### Calculated formation energy, effective electron mass and band gap of crystals of four elements

For 6 crystals of four elements, the formation energy, effective electron mass and band gap were calculated with PBE in GPAW. The values are collected in the following table. The column with the mean atomic mass is derived from the formula and not from any calculation.

| crystal | structure | formation energy (eV/atom) | mean atomic mass (u) | electron mass (mₑ) | band gap (eV) |
|---|---|---|---|---|---|
| HfTi2SnO8 | Imm2 | -2.7358 | 43 | 0.8 | 1.823 |
| BaSrMg4P4 | P-3m1 | -0.9788 | 45 | 0.5 | 1.194 |
| Ca2LaTaO6 | I4/m | -2.9637 | 50 | 0.5 | 3.459 |
| SrSn2PbO6 | P4/mmm | -1.7499 | 63 | 0.2 | 1.058 |
| MgZnCdTe3 | P3m1 | -0.5858 | 97 | 0.1 | 0.932 |
| Hg2Pb2Te3Se | Cm | -0.2776 | 160 | 0.1 | 0.640 |

Among these crystals, Ca2LaTaO6 has the largest band gap, at 3.459 eV, and Hg2Pb2Te3Se the smallest, at 0.640 eV. The band gap and the formation energy tend to move in opposite directions: where the band gap is larger, the formation energy is mostly lower. BaSrMg4P4 and SrSn2PbO6 run against this tendency. BaSrMg4P4 has the larger band gap of the two (1.194 eV and 1.058 eV), while its formation energy is higher (-0.9788 eV/atom and -1.7499 eV/atom). Averaged over the 3 crystals that contain oxygen, the band gap is 2.113 eV. For the remaining crystals the mean is 0.922 eV.